**Calculated minimum direct gaps of crystals that contain boron**

Listed below are 7 crystals that contain boron with their minimum direct gaps. The values were calculated in GPAW 26.7.0 at the GLLB-SC level. The calculations used structures previously relaxed with HSE06. Unlike the other columns, the mean atomic mass followed directly from the chemical formula.

| crystal | minimum direct gap (eV) | mean atomic mass (u) |
|---|---|---|
| GaBN2 (P3m1) | 5.114 | 27.14 |
| Mg3BN3 (P4/mmm) | 2.046 | 17.96 |
| GaBAsP (R3m) | 1.591 | 46.61 |
| B2SbAs (Cm) | 0.920 | 54.58 |
| ScBN2 (P3m1) | 4.278 | 20.95 |
| BN (zinc blende) | 11.418 | 12.41 |
| Ga2B3N5 (Cm) | 5.401 | 24.19 |

No crystal in the table had a minimum direct gap above that of BN, which was 11.418 eV, or below that of B2SbAs, which was 0.920 eV. Crystals with a larger minimum direct gap mostly had a lower mean atomic mass. One counterexample was GaBN2, whose minimum direct gap of 5.114 eV was larger than that of Mg3BN3, at 2.046 eV. Its mean atomic mass, 27.14 u, was nevertheless higher than the 17.96 u found for Mg3BN3.